### Screening of films with (11-20) faces: electron affinity and minimum direct gap

Listed below are the electron affinity and minimum direct gap of 6 films with (11-20) faces, as obtained from calculations at the PBEsol level with Quantum ESPRESSO.

| crystal | crystal structure | film | electron affinity (eV) | minimum direct gap (eV) |
|---|---|---|---|---|
| Cd2AsCl(11-20) | P3m1 | 6.6 Å | 4.33 | 0.99 |
| YAlO3(11-20) | P3m1 | 8.3 Å | 1.94 | 2.85 |
| AlGaO3(11-20) | R-3 | 7.3 Å | 4.69 | 2.37 |
| MgZn2CdS4(11-20) | P3m1 | 9.8 Å | 3.79 | 2.38 |
| In5SbAs4(11-20) | R3m | 6.6 Å | 4.53 | 0.57 |
| ZnHgS2(11-20) | P3m1 | 5.9 Å | 4.19 | 1.80 |

Of all entries, YAlO3(11-20) has the largest minimum direct gap and In5SbAs4(11-20) the smallest minimum direct gap, at 2.85 eV and 0.57 eV respectively. Crystals with a larger minimum direct gap tend to have a smaller electron affinity, although the trend is not without exceptions. An exception is AlGaO3(11-20). Its minimum direct gap (2.37 eV) is larger than that of Cd2AsCl(11-20) (0.99 eV), yet its electron affinity, 4.69 eV, is larger than the 4.33 eV of Cd2AsCl(11-20).